## A table of change in volume per atom, distance to the site's neighbours and substitution energy for point defects in crystals that contain cobalt

Here we look at 8 point defects in crystals that contain cobalt. For each one, PET-OMAD-S calculations in UPET gave the change in volume per atom, distance to the site's neighbours and substitution energy shown in the table.

```
crystal,crystal structure,defect,change in volume (%),mean distance to neighbours (Å),substitution energy (eV)
TiTaCo6,P4/mmm,"Mo-doped, cell of 32 atoms",-0.48,2.494,0.66
CoSnO2,R-3m,"In-doped, cell of 28 atoms",-0.47,2.265,-0.16
ZrCo2,cubic Laves,"Sc-doped, cell of 24 atoms",-0.35,2.840,-0.07
TaCo3,Cu3Au type,"Nb-doped, cell of 32 atoms",0.01,2.537,0.31
CoSi2,fluorite,"Re-doped, cell of 24 atoms",1.07,2.321,1.04
CoNi2Si6,Immm,"As-doped, cell of 36 atoms",1.09,2.365,1.11
AlCo2Si2,P-3m1,"Cd-doped, cell of 45 atoms",1.38,2.467,2.38
Co3NiSi8,Pm-3m,"Sb-doped, cell of 24 atoms",3.44,2.408,1.80
```

Crystals with a higher substitution energy mostly have a larger change in volume per atom as well. Not every pair follows this. For Mo-doped TiTaCo6 and Sc-doped ZrCo2 the substitution energy is 0.66 eV and -0.07 eV, and the change in volume per atom is -0.48 % and -0.35 %, so Mo-doped TiTaCo6 has the higher substitution energy but the smaller change in volume per atom. Take the 4 crystals that contain silicon. Their mean substitution energy is 1.58 eV, against 0.18 eV for the others.

The defect energies are for neutral defects, with atoms exchanged with the pure elements.